We list below the band gap, volume per atom, density and formation energy of 10 crystals of 5 elements. None of these numbers is measured: all come from PBEsol calculations run in VASP 6.6.1.

| crystal | structure | band gap (eV) | volume per atom (Å³) | density (g/cm³) | formation energy (eV/atom) |
|---|---|---|---|---|---|
| Mg2ZnCd3Se2S4 | P3m1 | 1.490 | 24.26 | 4.205 | -0.86 |
| NaY3TeSeS3 | P-6 | 1.336 | 37.36 | 2.926 | -1.33 |
| KSrZrNbO6 | P4/nmm | 1.011 | 13.46 | 5.019 | -3.00 |
| Al2Ga5InSb2P6 | Fmm2 | 0.620 | 22.72 | 4.326 | -0.31 |
| Mg8Hg4TeSe4S7 | P3m1 | 0.603 | 25.37 | 4.540 | -0.92 |
| Al4In4Bi4AsP3 | Imm2 | 0.000 | 28.57 | 5.706 | -0.06 |
| Sc2Nb2AlGa3Sb4 | Cm | 0.000 | 19.36 | 7.141 | -0.34 |
| Cr3Ag2TeSeS5 | P3 | 0.000 | 16.97 | 6.022 | -0.47 |
| Co2NiPtSi2Ge2 | P4mm | 0.000 | 12.65 | 9.404 | -0.37 |
| Al6Co2Pt2RhRu | I4mm | 0.000 | 12.90 | 9.372 | -0.83 |

The volume per atom ranges from 12.65 Å³ for Co2NiPtSi2Ge2 up to 37.36 Å³ for NaY3TeSeS3. The volume per atom and the density tend to move in opposite directions: crystals with a larger volume per atom usually have a lower density.

Al4In4Bi4AsP3 and Al2Ga5InSb2P6 go against this. Although Al4In4Bi4AsP3 has the larger volume per atom of the two (28.57 Å³ and 22.72 Å³), its density of 5.706 g/cm³ is higher than the 4.326 g/cm³ of Al2Ga5InSb2P6. The larger volume per atom of Al4In4Bi4AsP3 would lower its density, yet Al4In4Bi4AsP3 is still denser than Al2Ga5InSb2P6. This follows entirely from the heavier atoms of Al4In4Bi4AsP3: 98.2 u on average, against 59.2 u for Al2Ga5InSb2P6. Splitting the table in two, we find a mean volume per atom of 25.99 Å³ for the 4 crystals that contain selenium and of 18.28 Å³ for the rest.